For 9 films that contain ruthenium we calculated the work function, maximum atomic spin moment and density of states near the Fermi level with PBE, using Quantum ESPRESSO. The results are collected in the table below.

```
crystal	crystal structure	film	work function (eV)	max. spin moment of an atom (μB)	DOS within 0.2 eV of the Fermi level (states/eV per atom)
Fe2Ru(001)	Fmmm	6.2 Å	4.705	2.9	1.391
FeRu(0001)	–	9 Å, Fe at the surface	4.443	2.7	1.521
Mn2Ru3(001)	Immm	19.9 Å	4.328	2.2	1.237
CoNi3PtRu(100)	–	13 Å, Ru at the surface	5.030	2.0	1.367
CoRu(10-10)	P-3m1	4.6 Å	4.822	1.9	1.352
Co2Ru(0001)	CdI2 type	12.5 Å	4.980	1.8	1.476
MnRuP2(010)	Pmc2_1	12.2 Å	4.244	1.1	0.616
TiRuO4(010)	Cmmm	6.7 Å	5.769	0.9	0.480
Al3Ni2Pt2Ru3(11-20)	–	8 Å, Ru at the surface	4.851	0.2	0.776
```

The maximum atomic spin moment spans a range from 0.2 μB for Al3Ni2Pt2Ru3(11-20) up to 2.9 μB for Fe2Ru(001). In most rows, a higher density of states near the Fermi level is paired with a larger maximum atomic spin moment. Treat this as a tendency, not a rule. Co2Ru(0001) and Mn2Ru3(001) go against this tendency. The density of states near the Fermi level of Co2Ru(0001) (1.476 states/eV per atom) is higher than that of Mn2Ru3(001) (1.237 states/eV per atom), yet its maximum atomic spin moment (1.8 μB) is smaller than the maximum atomic spin moment of Mn2Ru3(001) (2.2 μB).